Maximum shift of a host atom and density of states near the Fermi level of point defects in crystals that contain potassium

All entries are calculated values: the maximum shift of a host atom and density of states near the Fermi level of 6 point defects in crystals that contain potassium, computed with PBE using VASP.

```
crystal   crystal structure                                     defect  max. shift of a host atom (Å)  DOS within 0.4 eV of the Fermi level (states/eV per atom)
KInSn          half-Heusler               Sn vacancy, cell of 23 atoms                            0.6                                                       0.28
KNi2Se2              I4/mmm               Ni vacancy, cell of 24 atoms                            0.1                                                       1.09
KAu4Sn2              I4/mcm           K interstitial, cell of 29 atoms                            0.7                                                       0.33
KYPt2P2                Pmm2                K vacancy, cell of 23 atoms                            0.2                                                       0.46
KLiTi4O8              F-43m  O vacancy (3-fold site), cell of 27 atoms                            0.6                                                       0.51
KAgMo2C2              P-6m2               Ag vacancy, cell of 23 atoms                            0.3                                                       0.62
```

Density of states near the Fermi level and maximum shift of a host atom are negatively correlated in this set: crystals whose density of states near the Fermi level is higher mostly have a smaller maximum shift of a host atom. The K interstitial in KAu4Sn2 and the Sn vacancy in KInSn run counter to this tendency. With 0.33 states/eV per atom, the K interstitial in KAu4Sn2 has a higher density of states near the Fermi level than the Sn vacancy in KInSn with 0.28 states/eV per atom, but a larger maximum shift of a host atom: 0.7 Å compared with 0.6 Å.